Antimony-doped crystals: calculated substitution energy, maximum gap near the Fermi level and distance to the site's neighbours

We calculated the substitution energy, maximum gap near the Fermi level and distance to the site's neighbours of 6 antimony-doped crystals with r2SCAN, using VASP 6.6.1, and the results are collected in the table.

\begin{tabular}{lrrrrr}
\hline
crystal & crystal structure & defect & substitution energy (eV) & max. gap near the Fermi level (eV) & mean distance to neighbours (Å) \\
\hline
CdGeO3 & R-3c & Sb-doped, cell of 40 atoms & 1.682 & 1.4 & 2.0051 \\
MgZnO2 & Pm & Sb-doped, cell of 24 atoms & 6.202 & 1.5 & 2.2564 \\
Be2SiGeP4 & I-4 & Sb-doped, cell of 32 atoms & 1.489 & 0.8 & 2.4363 \\
Si7Ge9 & P3m1 & Sb-doped, cell of 48 atoms & 1.162 & 0.3 & 2.6005 \\
MgCdTe2 & P3m1 & Sb-doped, cell of 36 atoms & 2.015 & 1.5 & 2.7944 \\
Cs2ZrI6 & Fm-3m & Sb-doped, cell of 36 atoms & 4.389 & 1.6 & 2.9366 \\
\hline
\end{tabular}

Of all the crystals listed, Sb-doped Cs2ZrI6 has the largest maximum gap near the Fermi level (1.6 eV) and Sb-doped Si7Ge9 the smallest (0.3 eV). The substitution energy and the maximum gap near the Fermi level tend to move together. A higher substitution energy usually comes with a larger maximum gap near the Fermi level, but not in every case.

The tendency does not always hold. For Sb-doped MgZnO2 the substitution energy is 6.202 eV, for Sb-doped Cs2ZrI6 it is 4.389 eV. The maximum gap near the Fermi level of Sb-doped MgZnO2 is 1.5 eV, which is smaller than the 1.6 eV of Sb-doped Cs2ZrI6. Among the crystals, 3 contain germanium. Their mean maximum gap near the Fermi level is 0.8 eV, whereas that of the others is 1.5 eV.

The defects are neutral, and their energies refer to atoms exchanged with the pure elements.